# Computed c-axis product of resistivity and mean free path and formation energy of crystals of space group I4/mmm

The table below collects the c-axis product of resistivity and mean free path and formation energy of 7 crystals of space group I4/mmm, all of which were calculated at the PBEsol level with GPAW.

```
crystal   c-axis product of resistivity and mean free path (×10⁻¹⁶ Ω m²)  formation energy (eV/atom)
LaCu2Ge2                                                          12.656                       −0.60
Zr2Cd                                                             15.457                       −0.15
TiGe3                                                              9.408                       −0.14
Cu2Pt                                                             10.290                       −0.10
Ti2Ag                                                              9.922                       −0.09
CuPd3                                                              9.489                       −0.05
Al3Cu                                                              6.603                       −0.04
```

The highest formation energy in the set belongs to Al3Cu (−0.04 eV/atom), and the lowest to LaCu2Ge2 (−0.60 eV/atom). Taken together, the entries show the c-axis product of resistivity and mean free path falling as the formation energy grows in most cases, so that a higher formation energy mostly goes with a smaller c-axis product of resistivity and mean free path. One pair that goes against it is Ti2Ag and TiGe3. Although Ti2Ag has the higher formation energy, −0.09 eV/atom compared with −0.14 eV/atom, its c-axis product of resistivity and mean free path of 9.922 ×10⁻¹⁶ Ω m² is larger than the 9.408 ×10⁻¹⁶ Ω m² of TiGe3.